### Point defects in crystals that contain gallium: substitution energy, change in volume per atom and maximum gap near the Fermi level

For 16 point defects in crystals that contain gallium, the substitution energy, change in volume per atom and maximum gap near the Fermi level were calculated with r2SCAN using VASP, and the results are collected in the following table.

```
crystal     crystal structure                      defect  substitution energy (eV)  change in volume (%)  max. gap near the Fermi level (eV)
ScZnGaO4                  R3m   P-doped, cell of 28 atoms                       7.0                   4.6                               1.037
Lu3GaO6                   R-3  Pb-doped, cell of 40 atoms                       4.7                   3.8                               1.902
Al4Ga2AsP5                 Cm  Pb-doped, cell of 36 atoms                       2.8                   2.3                               1.186
Ga5InN6                  P3m1  Hg-doped, cell of 36 atoms                       4.9                   2.1                               1.028
MgGa2SnAs4              I-42m  Tl-doped, cell of 32 atoms                       1.0                   1.8                               0.629
Ga5In3N8                 P3m1  Cd-doped, cell of 48 atoms                       3.3                   1.5                               0.538
GaInCu2O4               P-3m1  Ge-doped, cell of 32 atoms                       2.2                   1.2                               0.334
GaN               zinc blende   C-doped, cell of 32 atoms                       3.7                   0.7                               2.000
SrGaSiH                  P3m1  Al-doped, cell of 36 atoms                       0.0                   0.2                               0.702
GaCuSe2                 I-42d   V-doped, cell of 32 atoms                      -0.1                   0.1                               0.850
AlGa3Sb4                 Amm2  Sn-doped, cell of 32 atoms                       0.8                   0.0                               0.522
Y2ScGaN4                 R-3m  Ca-doped, cell of 32 atoms                       2.6                   0.0                               1.110
YSc4GaN6                 P2/m   O-doped, cell of 24 atoms                      -2.8                  -0.2                               0.934
GaSb              zinc blende  Zn-doped, cell of 32 atoms                       0.3                  -0.4                               0.454
Al2GaIn3N6               P3m1  Sc-doped, cell of 36 atoms                      -3.7                  -0.6                               0.782
Ga4SnSb2Te              I-42m  Se-doped, cell of 32 atoms                      -0.2                  -1.3                               0.274
```

In this set, P-doped ScZnGaO4 stands at the top in substitution energy, with 7.0 eV, and Sc-doped Al2GaIn3N6 at the bottom, with -3.7 eV. In general, the change in volume per atom is larger where the substitution energy is higher, with some exceptions. The comparison of C-doped GaN with Tl-doped MgGa2SnAs4 runs against this pattern. Although C-doped GaN has a higher substitution energy (3.7 eV versus 1.0 eV), its change in volume per atom of 0.7 % is smaller than that of Tl-doped MgGa2SnAs4 (1.8 %). The 3 crystals that contain oxygen have a mean substitution energy of 4.6 eV, compared with 1.0 eV for the others.

All defects considered here are neutral. Their energies are given for atoms exchanged with the pure elements.